## Computed density, mean nearest-neighbour distance and formation energy in crystals of space group P3m1 that contain carbon

Here you find 7 crystals of space group P3m1 that contain carbon with their density, mean nearest-neighbour distance and formation energy, all calculated with r2SCAN using VASP.

| crystal | density (g/cm³) | mean nearest-neighbour distance (Å) | formation energy (eV/atom) |
|---|---|---|---|
| TiNb3Si2C6 | 4.93 | 1.99 | -0.1470 |
| TiNb2SiC4 | 4.97 | 2.00 | -0.1446 |
| HfNb3Si2C6 | 6.14 | 2.00 | -0.1441 |
| ZrNb3Si2C6 | 5.19 | 2.00 | -0.1249 |
| TaSiSnC | 8.32 | 2.19 | 0.6294 |
| HfNb2CN2 | 9.98 | 2.22 | -1.2518 |
| Ge3Sn2Pb4C3 | 7.70 | 2.50 | 0.8253 |

I see a tendency for density and mean nearest-neighbour distance to go up together, with some exceptions. Compare TaSiSnC with Ge3Sn2Pb4C3: with density values of 8.32 g/cm³ and 7.70 g/cm³, the density of TaSiSnC is higher. Its mean nearest-neighbour distance, however, is smaller, at 2.19 Å against 2.50 Å. No crystal in the table has a mean nearest-neighbour distance above that of Ge3Sn2Pb4C3 (2.50 Å) or below that of TiNb3Si2C6 (1.99 Å).